This memo covers 8 crystals that contain nickel. Their maximum lasting d-shell moment and maximum instantaneous d-shell moment were calculated with w2dynamics 1.1.5 on the bands of Quantum ESPRESSO 7.5 using PBEsol+DMFT, and the results are tabulated below. All structures were first relaxed at the r2SCAN level. The DMFT results are for the paramagnetic state at 600 K. Mean atomic mass is included for reference. It is set by the formula and is not a calculated quantity.

| crystal | mean atomic mass (u) | max. lasting moment of a d shell (μB) | max. instantaneous moment of a d shell (μB) |
|---|---|---|---|
| Al2Ni (I4_1/amd) | 37.6 | 0.0 | 0.934 |
| Al2FeNi5 (I4/mmm) | 50.4 | 2.2 | 2.499 |
| Fe4Ni4Ir (I4/mmm) | 72.3 | 2.2 | 2.571 |
| NiIrSi2 (Pmc2_1) | 76.8 | 0.0 | 0.976 |
| BaNi2As2 (I4/mmm) | 80.9 | 0.1 | 1.006 |
| Fe3Ni4Ir2 (Fmm2) | 87.4 | 2.2 | 2.582 |
| NiIrGe2 (Pmc2_1) | 99.0 | 0.0 | 0.989 |
| Ni2Pt2SiGe (P4mm) | 101.4 | 0.0 | 0.955 |

At the top of the range for maximum instantaneous d-shell moment is Fe3Ni4Ir2, with 2.582 μB. At the bottom is Al2Ni, with 0.934 μB. The data suggest that the maximum lasting d-shell moment is generally larger for crystals with a larger maximum instantaneous d-shell moment.